**Calculated change in volume per atom and substitution energy of gallium-doped crystals that contain germanium**

Calculated change in volume per atom and substitution energy (method PET-MAD-S 1.6, code UPET 0.3.1) are tabulated for 9 gallium-doped crystals that contain germanium.

```
crystal   crystal structure                      defect  change in volume (%)  substitution energy (eV)
GeSb2Te4               R-3m  Ga-doped, cell of 28 atoms                −0.301                     −0.57
Si4Ge5Sn              I-4m2  Ga-doped, cell of 30 atoms                 0.397                     −0.29
Si4GeC3                Pmm2  Ga-doped, cell of 32 atoms                 0.446                     −0.39
Si3Ge3N8                 Pm  Ga-doped, cell of 28 atoms                 0.767                      0.68
WMoSi3Ge               P4mm  Ga-doped, cell of 24 atoms                 0.703                      0.31
SiGe                    R3m  Ga-doped, cell of 32 atoms                 0.540                      0.13
Pd2Ge                 P-62m  Ga-doped, cell of 27 atoms                −0.169                     −0.34
Si2GeC                  R3m  Ga-doped, cell of 28 atoms                 0.532                     −0.97
Co4SiGe3                 R3  Ga-doped, cell of 32 atoms                 0.796                      0.33
```

Where the change in volume per atom is larger, the substitution energy is usually higher too. Compare Ga-doped Si2GeC and Ga-doped Pd2Ge: change in volume per atom 0.532 % and −0.169 %, substitution energy −0.97 eV and −0.34 eV. Despite the larger change in volume per atom, Ga-doped Si2GeC has the lower substitution energy. The substitution energy ranges from −0.97 eV for Ga-doped Si2GeC to 0.68 eV for Ga-doped Si3Ge3N8. Ga-doped SiGe and Ga-doped Si2GeC have nearly the same change in volume per atom (0.540 % and 0.532 %) but clearly different substitution energies (0.13 eV and −0.97 eV). All defects are neutral. Energies refer to exchange of atoms with the pure elements.